### Computed electron affinity and ionisation energy across films with (11-20) faces

Below are the electron affinity and ionisation energy for 10 films with (11-20) faces, calculated with PBEsol as implemented in VASP 6.6.1. Before these calculations, all structures had been relaxed with LDA.

```
crystal             crystal structure             film  electron affinity (eV)  ionisation energy (eV)
Ba2PCl(11-20)                    R-3m            6.8 Å                     2.4                   2.917
Si3Ge(11-20)                     P3m1  9.6 Å, H-capped                     3.4                   4.626
Al2SbAs(11-20)                    R3m           14.6 Å                     4.5                   4.926
AlInSbAs(11-20)                  P3m1            8.5 Å                     4.0                   4.962
AlB3As2P2(11-20)                  R3m            8.5 Å                     4.8                   5.118
Hg2TeSe(11-20)                   P3m1            4.4 Å                     3.7                   5.214
GaInN2(11-20)                    P3m1            6.6 Å                     4.5                   5.449
Zn3Cd2Se2S3(11-20)                R3m            3.9 Å                     3.4                   5.960
InGaZnO4(11-20)                   R3m            8.2 Å                     4.5                   5.994
MgSiO3(11-20)                     R-3            4.7 Å                     2.8                   6.656
```

Comparing the ionisation energy with the electron affinity row by row, no consistent pattern shows up.